**Calculated mean nearest-neighbour distance, band gap and effective electron mass for crystals that contain caesium**

Using CP2K with PBE+D3(BJ), we computed the mean nearest-neighbour distance, band gap and effective electron mass of 19 crystals that contain caesium. The table gives the values.

| crystal | structure | mean nearest-neighbour distance (Å) | band gap (eV) | electron mass (mₑ) |
|---|---|---|---|---|
| CsRbBr2 | P4/mmm | 3.67 | 4.09 | 0.332 |
| Cs2Pb2BrCl5 | I4/mmm | 3.08 | 1.88 | 0.246 |
| Cs5RbI6 | P-3m1 | 3.82 | 3.90 | 0.346 |
| CsIF2 | R-3m | 2.36 | 2.40 | 1.070 |
| CsLuC2O6 | C2/c | 1.56 | 4.38 | 1.063 |
| CsAuF2 | R-3m | 2.67 | 0.36 | 0.518 |
| CsCdIF2 | Pmmm | 2.65 | 2.26 | 0.350 |
| Cs5RbBr6 | P-3m1 | 3.61 | 4.43 | 0.390 |
| Cs5RbF6 | P-3m1 | 2.99 | 5.40 | 0.660 |
| CsAgF2 | R-3m | 2.65 | 1.94 | 0.456 |
| CsLuS2O8 | C2/m | 1.70 | 5.55 | 0.730 |
| Cs2Pb2Br3Cl3 | Fmmm | 3.12 | 1.79 | 0.227 |
| CsAsH2O4 | P2_1 | 1.50 | 3.77 | 0.589 |
| CsBiO2 | R-3m | 2.63 | 0.64 | 0.317 |
| Cs5KTe2H2 | I4/mmm | 3.09 | 1.92 | 0.410 |
| CsMgF3 | cubic perovskite | 2.29 | 6.82 | 0.440 |
| CsSb4F13 | I-4 | 2.12 | 4.43 | 1.791 |
| CsRbMg2Cl6 | P-6m2 | 2.73 | 5.02 | 0.383 |
| Cs2CdPbBr6 | Fm-3m | 3.05 | 1.72 | 0.263 |

CsSb4F13 came out with the largest effective electron mass, 1.791 mₑ, while Cs2Pb2Br3Cl3 had the smallest effective electron mass, 0.227 mₑ. On the whole, the effective electron mass tended to be smaller where the mean nearest-neighbour distance was larger. Comparing Cs5KTe2H2 with CsBiO2 gave an exception. Cs5KTe2H2 had a larger mean nearest-neighbour distance, 3.09 Å against 2.63 Å, and still an effective electron mass that was larger, 0.410 mₑ against 0.317 mₑ. We split the table into the 3 crystals that contain lead and the rest. Their mean effective electron masses were 0.245 mₑ and 0.615 mₑ.